This table gives calculated minimum direct gap and volume per atom for 14 crystals that contain germanium. The method is PBE, and the calculations were done in CP2K.

<table>
<tr><th>crystal</th><th>structure</th><th>minimum direct gap (eV)</th><th>volume per atom (Å³)</th></tr>
<tr><td>SiGeO4</td><td>Imm2</td><td>3.761</td><td>19.13</td></tr>
<tr><td>HfSiGeO6</td><td>P2</td><td>4.491</td><td>18.28</td></tr>
<tr><td>TiGeO4</td><td>Pmmm</td><td>1.194</td><td>10.31</td></tr>
<tr><td>HfSi5Ge6</td><td>C2</td><td>0.586</td><td>23.39</td></tr>
<tr><td>SiGe3O8</td><td>C2/m</td><td>1.548</td><td>9.43</td></tr>
<tr><td>ZnGeO2</td><td>Cmmm</td><td>0.897</td><td>15.63</td></tr>
<tr><td>GeO2</td><td>P3_121</td><td>3.158</td><td>14.18</td></tr>
<tr><td>Si4Ge</td><td>C2</td><td>1.370</td><td>21.04</td></tr>
<tr><td>SrAlGeH</td><td>P3m1</td><td>1.274</td><td>19.81</td></tr>
<tr><td>Ge2TeS</td><td>R-3m</td><td>0.254</td><td>23.50</td></tr>
<tr><td>SiGe2SnO8</td><td>Cmmm</td><td>1.093</td><td>10.12</td></tr>
<tr><td>YNbSiGeO8</td><td>I-4m2</td><td>2.884</td><td>11.81</td></tr>
<tr><td>KNaGeF6</td><td>F-43m</td><td>5.544</td><td>15.97</td></tr>
<tr><td>Li2HgGeO4</td><td>C222_1</td><td>1.504</td><td>13.25</td></tr>
</table>

The volume per atom ranges from 9.43 Å³ for SiGe3O8 to 23.50 Å³ for Ge2TeS. The volume per atom and the minimum direct gap show no clear relation in this table.

Such calculations leave open whether every one of these crystals can be made. Some of them exist only on paper.